**Results for crystals of space group Pmma: density, minimum optical phonon frequency, mean nearest-neighbour distance and maximum zone-centre phonon frequency without LO shift**

Using VASP, PBE calculations were carried out for 9 crystals of space group Pmma. The table holds their calculated density, minimum optical phonon frequency, mean nearest-neighbour distance and maximum zone-centre phonon frequency without LO shift.

\begin{tabular}{lrrrr}
\hline
crystal & density (g/cm³) & min. optical phonon at Γ (cm⁻¹) & mean nearest-neighbour distance (Å) & max. phonon at Γ, no LO shift (cm⁻¹) \\
\hline
TiSnO4 & 2.355 & -122.39 & 1.8496 & 946.18 \\
LaGeNO2 & 7.253 & -192.16 & 2.0669 & 867.28 \\
GaInCu2O4 & 6.065 & 41.33 & 1.9214 & 693.15 \\
SiGe & 3.812 & 98.79 & 2.4046 & 467.15 \\
InNi2Sb & 8.344 & 59.79 & 2.5869 & 246.30 \\
TiPd & 8.151 & 75.15 & 2.7395 & 233.53 \\
GeSn & 5.280 & 42.50 & 2.6352 & 219.61 \\
KCaIBr2 & 2.988 & -43.27 & 3.0249 & 196.36 \\
PtW & 20.244 & 85.59 & 2.7616 & 178.15 \\
\hline
\end{tabular}

In general, the mean nearest-neighbour distance was smaller where the maximum zone-centre phonon frequency without LO shift was higher. LaGeNO2 (maximum zone-centre phonon frequency without LO shift 867.28 cm⁻¹, mean nearest-neighbour distance 2.0669 Å) and GaInCu2O4 (maximum zone-centre phonon frequency without LO shift 693.15 cm⁻¹, mean nearest-neighbour distance 1.9214 Å) did not fit: the crystal with the higher maximum zone-centre phonon frequency without LO shift had the larger mean nearest-neighbour distance. KCaIBr2 had the largest mean nearest-neighbour distance, at 3.0249 Å, and TiSnO4 the smallest, at 1.8496 Å.

The table gave phonon frequencies in which negative values represented imaginary modes. These modes indicated an unstable structure in the form considered.